## Point defects in crystals that contain tellurium: substitution energy and distance to the site's neighbours

This section looks at 13 point defects in crystals that contain tellurium. For each of them, the substitution energy and distance to the site's neighbours were calculated with MACE-MPA-0+D3(BJ), using MACE 0.3.16.

| crystal | crystal structure | defect | substitution energy (eV) | mean distance to neighbours (Å) |
|---|---|---|---|---|
| WMoTeSe3 | P3m1 | Ta-doped, cell of 24 atoms | -0.721 | 2.67 |
| BiSb5Te6 | P3m1 | S-doped, cell of 36 atoms | -0.129 | 2.70 |
| MoTeS | P3m1 | P-doped, cell of 36 atoms | -0.107 | 2.44 |
| Al2TeSe | – | Cl-doped, sheet, cell of 36 atoms | -0.085 | 2.52 |
| MnBi2Te4 | – | Ge-doped, sheet, cell of 28 atoms | 0.037 | 2.97 |
| Sb2TeSeS | P2/m | Ge-doped, cell of 40 atoms | 0.064 | 2.85 |
| Hg2TeSe | R3m | Cu-doped, cell of 28 atoms | 0.227 | 2.49 |
| Al4TeSeS2 | P3m1 | Hg-doped, cell of 32 atoms | 1.042 | 2.68 |
| Zn6TeSe3S2 | Pm | P-doped, cell of 24 atoms | 1.211 | 2.31 |
| Bi4Te3S3 | – | As-doped, sheet, cell of 20 atoms | 1.218 | 2.80 |
| Mo4Te3Se2S3 | P3m1 | Fe-doped, cell of 36 atoms | 1.393 | 2.50 |
| WTeSe | – | In-doped, sheet, cell of 36 atoms | 1.458 | 2.88 |
| Zn2TeSe | P-4m2 | Sb-doped, cell of 32 atoms | 1.754 | 2.59 |

Of the crystals in the table, Sb-doped Zn2TeSe has the highest substitution energy, at 1.754 eV, and Ta-doped WMoTeSe3 has the lowest substitution energy, at -0.721 eV. The distance to the site's neighbours and the substitution energy do not seem to be related in any clear way for these crystals. With 2.49 Å and 2.50 Å, Cu-doped Hg2TeSe and Fe-doped Mo4Te3Se2S3 are very close in distance to the site's neighbours. Their substitution energy, however, is 0.227 eV for Cu-doped Hg2TeSe and 1.393 eV for Fe-doped Mo4Te3Se2S3.

Here the defects carry no charge, and the energies assume that atoms are exchanged with the pure elements.